This table holds maximum atomic spin moment and density of states near the Fermi level of 9 crystals that contain strontium, all worked out by calculation in VASP with PBEsol.

| crystal | max. spin moment of an atom (μB) | DOS within 0.2 eV of the Fermi level (states/eV per atom) |
|---|---|---|
| Sr2AlNiO6 (P4/mmm) | 0.21 | 0.8 |
| SrMnCuAs2 (I-4m2) | 3.34 | 0.4 |
| Sr2HfFeO6 (Fm-3m) | 1.66 | 0.4 |
| SrEuGa8 (C2/m) | 6.56 | 0.4 |
| Sr2TiCrO6 (Fm-3m) | 1.81 | 0.4 |
| SrCu3O4 (P4/mmm) | 0.34 | 0.3 |
| SrCaZrVO6 (F-43m) | 0.87 | 0.3 |
| SrCaZrVO6 (Pmmm) | 0.89 | 0.3 |
| SrMgMn2O5 (Pmmm) | 3.17 | 0.1 |

At the top of the range in maximum atomic spin moment stands SrEuGa8, with 6.56 μB. At the bottom stands Sr2AlNiO6, with 0.21 μB. In this set, the density of states near the Fermi level does not follow the maximum atomic spin moment in any clear way.